The table lists the longitudinal speed of sound, elastic constant C44 and density of states near the Fermi level of 13 crystals of two elements, calculated with r2SCAN in the unnamed code.

\begin{tabular}{lrrr}
\hline
crystal & longitudinal speed of sound (km/s) & C44 (GPa) & DOS within 0.2 eV of the Fermi level (states/eV per atom) \\
\hline
Al3Ag (I4/mmm) & 5.3 & 18.8 & 0.310 \\
LaBi (rock salt) & 3.4 & 19.9 & 0.077 \\
ThOs2 (cubic Laves) & 3.8 & 27.1 & 0.810 \\
AuPt (R-3m) & 3.7 & 27.5 & 0.517 \\
IrSn2 (fluorite) & 4.0 & 34.2 & 0.399 \\
TaGe (rock salt) & 4.7 & 38.4 & 0.579 \\
CaAl2 (cubic Laves) & 7.1 & 47.1 & 0.419 \\
LiPt5 (P6/mmm) & 4.2 & 67.3 & 0.627 \\
V2W (cubic Laves) & 5.8 & 96.6 & 0.502 \\
ZrPt8 (I4/mmm) & 4.4 & 107.7 & 0.885 \\
WN (WC type) & 6.3 & 128.1 & 0.491 \\
MoSi2 (I4/mmm) & 8.7 & 213.4 & 0.070 \\
MoC (WC type) & 9.0 & 265.2 & 0.195 \\
\hline
\end{tabular}

In the table, MoC has the highest longitudinal speed of sound, at 9.0 km/s, and LaBi has the lowest longitudinal speed of sound, at 3.4 km/s. A higher longitudinal speed of sound generally goes with a higher elastic constant C44. Al3Ag and IrSn2 run against this tendency. Al3Ag has the higher longitudinal speed of sound, 5.3 km/s against 4.0 km/s, but its elastic constant C44, 18.8 GPa, is lower than the 34.2 GPa of IrSn2. Of the crystals in the table, 3 contain platinum. Their mean longitudinal speed of sound is 4.1 km/s, against 5.8 km/s for the remaining ones.